**Calculated band gaps of crystals that contain germanium**

Calculated values of band gaps are tabulated for 8 crystals that contain germanium. The method is MS2 and the program GPAW. The geometries used here come from relaxations with HSE06. The mean atomic mass is not a calculated result. It follows from the formula.

| crystal | structure | mean atomic mass (u) | band gap (eV) |
|---|---|---|---|
| CdGeP2 | I-42d | 61.7 | 1.35 |
| CdAg2GeSe2S2 | Fmm2 | 77.9 | 0.44 |
| GeSnSe4 | I-4 | 84.5 | 1.98 |
| TiGeO4 | I-4m2 | 30.7 | 2.95 |
| Sc2Ge2O7 | C2/m | 31.6 | 4.87 |
| Sc2GeSnO7 | Cm | 35.7 | 4.02 |
| Ag2HgGeSe2S2 | Fmm2 | 88.9 | 0.18 |
| GeTe | R3m | 100.1 | 0.48 |

There is a general tendency for the mean atomic mass to decrease as the band gap increases. The tendency does not hold for GeSnSe4 and CdGeP2. Although GeSnSe4 has the larger band gap of the two (1.98 eV, 1.35 eV), its mean atomic mass of 84.5 u is higher than the 61.7 u of CdGeP2. The largest band gap belongs to Sc2Ge2O7 (4.87 eV) and the smallest to Ag2HgGeSe2S2 (0.18 eV).